Here are the calculated longitudinal speed of sound, elastic constant C12 and elastic constant C11 of 12 crystals of two elements. Method: PBEsol, run in VASP 6.6.1.

| crystal | longitudinal speed of sound (km/s) | C12 (GPa) | C11 (GPa) |
|---|---|---|---|
| RbH (rock salt) | 2.993 | 5 | 28.4 |
| LiI (rock salt) | 3.152 | 13 | 42.9 |
| NaGe2 (CdI2 type) | 3.755 | 28 | 95.6 |
| MgPb3 (Cu3Au type) | 2.547 | 41 | 55.9 |
| Si3Ge5 (P-43m) | 5.947 | 51 | 133.0 |
| Ga2Au (CdI2 type) | 3.296 | 58 | 89.5 |
| AgS (zinc blende) | 3.845 | 71 | 75.2 |
| HfSe (NiAs type) | 4.798 | 93 | 216.4 |
| TaAs (WC type) | 5.232 | 109 | 263.7 |
| Mn3Sb (Cu3Au type) | 6.132 | 149 | 291.4 |
| BePd (CsCl type) | 5.739 | 158 | 261.0 |
| Ni4Re (I4/m) | 5.927 | 194 | 404.2 |

In most cases, the crystal with the higher longitudinal speed of sound also has the higher elastic constant C11. Si3Ge5 is an exception. Its longitudinal speed of sound is higher than that of TaAs (5.947 km/s against 5.232 km/s), but its elastic constant C11 is lower (133.0 GPa against 263.7 GPa). Si3Ge5 and Ni4Re have nearly the same longitudinal speed of sound (5.947 km/s and 5.927 km/s). Their elastic constant C11 differs clearly: 133.0 GPa against 404.2 GPa.